**Crystals that contain oxygen: minimum direct gaps**

Ran 9 crystals that contain oxygen in the unnamed plane-wave code with HSEsol. The table lists the resulting minimum direct gaps. Note on geometry. Relaxed earlier with PBE, a different method. Mean atomic mass here is a formula value, not an output of the runs.

<table>
<tr><th>crystal</th><th>structure</th><th>mean atomic mass (u)</th><th>minimum direct gap (eV)</th></tr>
<tr><td>GaBO3</td><td>R-3c</td><td>25.71</td><td>5.647</td></tr>
<tr><td>SnSiO4</td><td>P-42_1m</td><td>35.13</td><td>3.510</td></tr>
<tr><td>CsScMo2O8</td><td>P-3m1</td><td>41.48</td><td>5.076</td></tr>
<tr><td>LiAgO</td><td>I4/mmm</td><td>43.60</td><td>2.902</td></tr>
<tr><td>ZnSnO3</td><td>C2/m</td><td>46.42</td><td>2.294</td></tr>
<tr><td>GaInO3</td><td>Cm</td><td>46.51</td><td>2.649</td></tr>
<tr><td>LaZr2CuO6</td><td>P4/mmm</td><td>48.09</td><td>2.596</td></tr>
<tr><td>La2YAlO6</td><td>P4/mmm</td><td>48.97</td><td>3.233</td></tr>
<tr><td>GaInCdO4</td><td>R3m</td><td>51.56</td><td>1.979</td></tr>
</table>

For minimum direct gap, GaBO3 is at the top with 5.647 eV and GaInCdO4 at the bottom with 1.979 eV. Trend: higher mean atomic mass, smaller minimum direct gap. It holds for most rows, not all. One case that does not fit: La2YAlO6 against ZnSnO3. The mean atomic mass of La2YAlO6 is higher (48.97 u against 46.42 u). Its minimum direct gap is larger (3.233 eV against 2.294 eV).